# Point defects in crystals that contain phosphorus: density of states near the Fermi level and substitution energy

The table below lists density of states near the Fermi level and substitution energy for 11 point defects in crystals that contain phosphorus, all calculated with PBEsol in SIESTA 5.4.2.

```
crystal    crystal structure                                                              defect  DOS within 0.4 eV of the Fermi level (states/eV per atom)  substitution energy (eV)
Al4PN3                  P3m1                                           S-doped, cell of 32 atoms                                                        0.1                    -0.770
Ca2SnPCl3             P4/mmm                                           S-doped, cell of 28 atoms                                                        0.2                    -1.104
WP2                   Cmc2_1                                           S-doped, cell of 36 atoms                                                        0.2                     0.214
GaSbP6                   R3m  Pb-doped, +2% biaxial strain in the (0001) plane, cell of 32 atoms                                                        0.2                     0.322
AgAsPI                  Pmm2                                           S-doped, cell of 32 atoms                                                        0.3                    -0.913
Au2PbP2                 Cmcm                                          Si-doped, cell of 30 atoms                                                        0.3                     1.094
MgPd5P                P4/mmm                                          Cd-doped, cell of 28 atoms                                                        0.3                     0.917
SnP                rock salt                                          Bi-doped, cell of 32 atoms                                                        0.3                     0.498
BaNi2P4               I4/mmm                                          Ca-doped, cell of 28 atoms                                                        0.4                     0.832
MnNiP                  P-62m                                          As-doped, cell of 27 atoms                                                        0.6                     1.228
NiMoP                  P-62m                                          Pt-doped, cell of 27 atoms                                                        0.6                     0.960
```

Of all crystals in the table, As-doped MnNiP has the highest substitution energy (1.228 eV) and S-doped Ca2SnPCl3 the lowest substitution energy (-1.104 eV). There is a general tendency for a higher density of states near the Fermi level to come with a higher substitution energy. Compare S-doped AgAsPI with Pb-doped GaSbP6: density of states near the Fermi level is 0.3 states/eV per atom and 0.2 states/eV per atom, substitution energy is -0.913 eV and 0.322 eV. So S-doped AgAsPI has the higher density of states near the Fermi level but the lower substitution energy. On average, the substitution energy is 1.007 eV for the 3 crystals that contain nickel and 0.032 eV for the others.